Calculated Young's modulus and elastic constant C11 for crystals of three elements

The table lists Young's modulus and elastic constant C11 for 16 crystals of three elements. All values were calculated with PBEsol in Quantum ESPRESSO.

```
crystal                    Young's modulus (GPa)  C11 (GPa)
K2NiCl4 (P4/mmm)                            22.5         31
H4BrN (P-43m)                               32.1         42
CdHg4Te5 (I-4m2)                            37.2         65
CsInS2 (R-3m)                               57.2         73
SrHgO2 (R-3m)                               42.1         78
LiAlSn (half-Heusler)                       80.4         81
SrHCl (P4/nmm)                              65.5         83
GaInAs2 (I-42d)                             84.5         93
LaPtSb (half-Heusler)                       90.1        168
BaPbO3 (cubic perovskite)                  168.0        230
BaIrO3 (cubic perovskite)                  183.4        262
GaBiO3 (cubic perovskite)                  252.1        317
ZrGeO4 (R-3m)                              175.0        332
GeSiC2 (R3m)                               350.0        426
B2PN (R3m)                                 439.2        445
HfMoN (P3m1)                               327.0        446
```

The elastic constant C11 of HfMoN is 446 GPa, the highest here. The elastic constant C11 of K2NiCl4 is 31 GPa, the lowest here. Elastic constant C11 and Young's modulus tend to rise together. Where the elastic constant C11 is higher, the Young's modulus is mostly higher. SrHgO2 goes against this: its elastic constant C11 is higher than that of CsInS2 (78 GPa against 73 GPa), yet its Young's modulus is lower (42.1 GPa against 57.2 GPa).